Let's look at 10 crystals that contain nitrogen. We use MACE 0.3.16 with MACE-MPA-0 to calculate their volume per atom, density and shear modulus, and the table sums them up.

| crystal | structure | volume per atom (Å³) | density (g/cm³) | shear modulus (GPa) |
|---|---|---|---|---|
| NbAlN | P31m | 12.2 | 6.1 | 70.4 |
| YSc2AlN4 | P1 | 12.0 | 4.5 | 112.3 |
| Zr4HfAlN6 | Pm | 11.6 | 7.8 | 128.2 |
| Al4GaInN6 | Cm | 11.6 | 4.5 | 98.8 |
| VMnPN | Cc | 11.4 | 5.5 | 45.2 |
| ZrHfTi2N4 | Cmme | 10.9 | 8.0 | 130.4 |
| ZrHfTi2N4 | Pmm2 | 10.7 | 8.2 | 152.6 |
| TaW2CN2 | Amm2 | 10.3 | 15.8 | 162.9 |
| TiNbN2 | C2/m | 10.2 | 6.9 | 131.1 |
| ZrTi7N8 | P2/m | 9.9 | 5.6 | 151.1 |

The shear modulus runs from 45.2 GPa for VMnPN up to 162.9 GPa for TaW2CN2. If we compare any two crystals, the one with the higher shear modulus most often has the smaller volume per atom. Take YSc2AlN4 and VMnPN. The shear modulus of YSc2AlN4 is higher, 112.3 GPa against 45.2 GPa, but its volume per atom, 12.0 Å³, is larger than that of VMnPN, 11.4 Å³. Among these crystals, 4 contain titanium. Their shear modulus averages 141.3 GPa, compared with 103.0 GPa for the others.